Calculated density, density of states near the Fermi level and volume per atom for 10 crystals that contain sulfur (PBE, VASP 6.6.1). Mean atomic masses were taken from the formulae and are not outputs of the runs.

| crystal | structure | density (g/cm³) | DOS within 0.2 eV of the Fermi level (states/eV per atom) | mean atomic mass (u) | volume per atom (Å³) |
|---|---|---|---|---|---|
| ScTiSO6 | P312 | 3.884 | 0.4 | 24.5 | 10.494 |
| FeBS3 | R-3c | 3.881 | 0.5 | 32.6 | 13.932 |
| NiS | R3m | 5.437 | 0.5 | 45.4 | 13.858 |
| Zr3P2S3 | P-62m | 4.494 | 0.2 | 54.0 | 19.946 |
| Sr2TiOsS6 | I4/m | 4.836 | 0.6 | 60.6 | 20.799 |
| In2AgS4 | I4/mmm | 4.684 | 0.8 | 66.5 | 23.586 |
| TaSO | Cmmm | 8.121 | 0.5 | 76.3 | 15.609 |
| ZnHgS2 | P4/mmm | 7.071 | 0.3 | 82.5 | 19.380 |
| ZrWS2 | Pmm2 | 8.768 | 0.5 | 84.8 | 16.060 |
| TbS | rock salt | 7.207 | 2.9 | 95.5 | 22.003 |

On the whole, crystals with a higher mean atomic mass also have a higher density, though not without exception. Against the trend, In2AgS4 has a density of 4.684 g/cm³, lower than the 5.437 g/cm³ of NiS, even though its mean atomic mass of 66.5 u is higher than the 45.4 u of NiS.

Why In2AgS4 is less dense than NiS despite its heavier atoms: each atom takes up more space (23.586 Å³ against 13.858 Å³). Since density is mass over volume per atom, that accounts for it. Of all entries, ZrWS2 shows the highest density (8.768 g/cm³) and FeBS3 the lowest (3.881 g/cm³).